The rows hold 12 crystals of space group R-3m. Their minimum direct gaps are calculated values, obtained with PBE in FLEUR MaX-R8.1. Before these calculations, each structure was relaxed with PBEsol. The mean atomic masses need no calculation. The formulas fix them.

| crystal | minimum direct gap (eV) | mean atomic mass (u) |
|---|---|---|
| CaCdF4 | 4.808 | 38 |
| BaZnF4 | 4.465 | 46 |
| LiYS2 | 2.902 | 40 |
| ZnSiN2 | 2.867 | 30 |
| Mg2SeS | 2.763 | 40 |
| Sr2NCl | 1.853 | 56 |
| RbBiO2 | 1.659 | 82 |
| LiBiS2 | 1.392 | 70 |
| MgPbSe2 | 0.921 | 97 |
| CdSnS2 | 0.705 | 74 |
| Pb5Te2S3 | 0.422 | 139 |
| Ag2HCl | 0.315 | 63 |

Where the minimum direct gap is larger, the mean atomic mass is mostly lower. RbBiO2 breaks the tendency. With 1.659 eV, its minimum direct gap is larger than the 0.315 eV of Ag2HCl. Its mean atomic mass of 82 u is higher than the 63 u of Ag2HCl. At the top for minimum direct gap stands CaCdF4, with 4.808 eV. At the bottom stands Ag2HCl, with 0.315 eV.